**Calculated work function and density of states near the Fermi level for films that contain tungsten**

For 16 films that contain tungsten, the work function and density of states near the Fermi level were calculated with LDA, using SIESTA 5.4.2. The results are given in the following table. Before these calculations, the structures were relaxed with r2SCAN, which is not the method used here.

<table>
<tr><th>crystal</th><th>crystal structure</th><th>film</th><th>work function (eV)</th><th>DOS within 0.2 eV of the Fermi level (states/eV per atom)</th></tr>
<tr><td>WGe2(101)</td><td>I4/mmm</td><td>9.2 Å</td><td>4.89</td><td>0.4</td></tr>
<tr><td>AlWO4(001)</td><td>P2_1/c</td><td>10.0 Å</td><td>4.30</td><td>0.4</td></tr>
<tr><td>NbWCN(11-20)</td><td>P3m1</td><td>8.7 Å</td><td>4.23</td><td>0.5</td></tr>
<tr><td>NbWO4(100)</td><td>Cmmm</td><td>14.0 Å</td><td>5.08</td><td>0.5</td></tr>
<tr><td>VWGe4(110)</td><td>C2/m</td><td>12.2 Å</td><td>4.94</td><td>0.6</td></tr>
<tr><td>HfWO4(010)</td><td>Cmmm</td><td>13.9 Å</td><td>3.68</td><td>0.7</td></tr>
<tr><td>TiWSi2(100)</td><td>Pmn2_1</td><td>6.0 Å</td><td>4.50</td><td>0.7</td></tr>
<tr><td>TaW2Mo2(100)</td><td>C2/m</td><td>12.9 Å</td><td>4.14</td><td>0.7</td></tr>
<tr><td>Ir3W(10-11)</td><td>P6_3/mmc</td><td>16.1 Å</td><td>4.92</td><td>0.7</td></tr>
<tr><td>VW3(010)</td><td>Cmmm</td><td>8.9 Å</td><td>4.72</td><td>0.8</td></tr>
<tr><td>IrW(001)</td><td>Pmma</td><td>9.6 Å</td><td>5.12</td><td>0.9</td></tr>
<tr><td>TiW3(100)</td><td>C2/m</td><td>8.9 Å</td><td>4.64</td><td>1.0</td></tr>
<tr><td>Nb2W(001)</td><td>I4/mmm</td><td>19.4 Å</td><td>3.44</td><td>1.1</td></tr>
<tr><td>Nb4WMo5(110)</td><td>P4/mmm</td><td>6.8 Å</td><td>4.52</td><td>1.2</td></tr>
<tr><td>Ta4W(100)</td><td>I4/m</td><td>3.6 Å</td><td>3.93</td><td>1.3</td></tr>
<tr><td>Ti2TaW3(11-20)</td><td>P3m1</td><td>6.7 Å</td><td>4.54</td><td>1.3</td></tr>
</table>

The largest work function in the table is that of IrW(001), at 5.12 eV, and the smallest is that of Nb2W(001), at 3.44 eV. The values of the work function and of the density of states near the Fermi level appear unrelated in this table. Although TiWSi2(100) and Ti2TaW3(11-20) are close in work function, at 4.50 eV and 4.54 eV, their density of states near the Fermi level is 0.7 states/eV per atom and 1.3 states/eV per atom respectively.